### Computed density of states near the Fermi level and mean nearest-neighbour distance of films with (110) faces

For 14 films with (110) faces we compute the density of states near the Fermi level and mean nearest-neighbour distance with PBEsol in Quantum ESPRESSO. The table gives the values.

| crystal | crystal structure | film | DOS within 0.2 eV of the Fermi level (states/eV per atom) | mean nearest-neighbour distance (Å) |
|---|---|---|---|---|
| Al4Cu3Pt2(110) | – | 12 Å, Pt at the surface | 0.32 | 2.4378 |
| ZnCu(110) | CsCl type | 6.2 Å | 0.36 | 2.4964 |
| GaInSe2(110) | P4/mmm | 11.3 Å | 0.40 | 2.7477 |
| HfTiN2(110) | P4/mmm | 6.6 Å | 0.42 | 2.1194 |
| ZrTiN2(110) | P4/mmm | 6.6 Å | 0.43 | 2.1328 |
| Zr2Al3Ir5(110) | – | 11 Å, Zr at the surface | 0.49 | 2.5764 |
| ZrHf2Ti2N5(110) | I4/mmm | 4.4 Å | 0.51 | 2.1267 |
| NiCuSe2S2(110) | P2/m | 11.6 Å | 0.58 | 2.2692 |
| TaNb4O5(110) | – | 10 Å, Ta at the surface | 0.60 | 2.0002 |
| Nb4WO5(110) | – | 10 Å, W at the surface | 0.62 | 1.9921 |
| Ti3Co2NiSi3(110) | Amm2 | 3.5 Å | 0.76 | 2.3236 |
| ScVAl2(110) | Pmmm | 6.9 Å | 1.30 | 2.6265 |
| Ru(110) | fcc | 5.3 Å | 1.36 | 2.5522 |
| Ca3La2(110) | – | 10 Å, La at the surface | 2.30 | 3.7501 |

The density of states near the Fermi level spans from 0.32 states/eV per atom for Al4Cu3Pt2(110) to 2.30 states/eV per atom for Ca3La2(110). We find no clear connection between the mean nearest-neighbour distance and the density of states near the Fermi level here. The mean nearest-neighbour distance barely separates Zr2Al3Ir5(110) (2.5764 Å) from ScVAl2(110) (2.6265 Å), while the density of states near the Fermi level does: 0.49 states/eV per atom against 1.30 states/eV per atom.